Calculations with LDA in GPAW provided the mean nearest-neighbour distance and density of states near the Fermi level of the 8 crystals that contain palladium in the table.

| crystal | mean nearest-neighbour distance (Å) | DOS within 0.2 eV of the Fermi level (states/eV per atom) |
|---|---|---|
| Pd6Si2Ge (P-62m) | 2.45 | 0.221 |
| PdPt3Si2Ge2 (Pm) | 2.43 | 0.248 |
| Li2PdSb (F-43m) | 2.70 | 0.299 |
| CaPd2As2 (I4/mmm) | 2.62 | 0.355 |
| PdTe (NiAs type) | 2.75 | 0.486 |
| LaPd2Si2 (I4/mmm) | 2.58 | 0.523 |
| PdIrGe (P4/nmm) | 2.40 | 0.666 |
| PdPt3 (Cmmm) | 2.74 | 1.784 |

The largest mean nearest-neighbour distance in the table is found for PdTe, with 2.75 Å. The smallest mean nearest-neighbour distance is that of PdIrGe, with 2.40 Å. In this set of crystals, the mean nearest-neighbour distance does not follow the density of states near the Fermi level in any clear way.